# Crystals of space group P4/nmm that contain indium: calculated mean nearest-neighbour distance and density

Here we look at 8 crystals of space group P4/nmm that contain indium. Their mean nearest-neighbour distance and density, as listed below, are results of calculations with r2SCAN, performed in the unnamed plane-wave code. The mean atomic mass given in the table is not a result of the calculations. It follows directly from the chemical formula.

<table>
<tr><th>crystal</th><th>mean nearest-neighbour distance (Å)</th><th>mean atomic mass (u)</th><th>density (g/cm³)</th></tr>
<tr><td>NaGdInHg</td><td>3.1769</td><td>124</td><td>8.13</td></tr>
<tr><td>BaIn2</td><td>3.2620</td><td>122</td><td>5.85</td></tr>
<tr><td>NaSrInHg</td><td>3.3380</td><td>107</td><td>6.06</td></tr>
<tr><td>ZrIn</td><td>3.0170</td><td>103</td><td>7.37</td></tr>
<tr><td>InCu</td><td>2.6530</td><td>89</td><td>8.27</td></tr>
<tr><td>GaInN2</td><td>2.0918</td><td>53</td><td>7.91</td></tr>
<tr><td>TiInN2</td><td>2.1200</td><td>48</td><td>7.08</td></tr>
<tr><td>ScInN2</td><td>2.2424</td><td>47</td><td>6.49</td></tr>
</table>

Among these crystals, the mean nearest-neighbour distance is largest for NaSrInHg and smallest for GaInN2, with values of 3.3380 Å and 2.0918 Å respectively. In most cases, a crystal whose mean atomic mass is higher also has a mean nearest-neighbour distance that is larger. The tendency does not hold for every pair. Compare NaGdInHg and NaSrInHg: NaGdInHg has the higher mean atomic mass (124 u against 107 u), while its mean nearest-neighbour distance is smaller (3.1769 Å against 3.3380 Å). One more exception can be observed. Here GaInN2 shows a higher mean atomic mass than ScInN2, with 53 u against 47 u, while the mean nearest-neighbour distance of GaInN2 (2.0918 Å) is smaller than that of ScInN2 (2.2424 Å).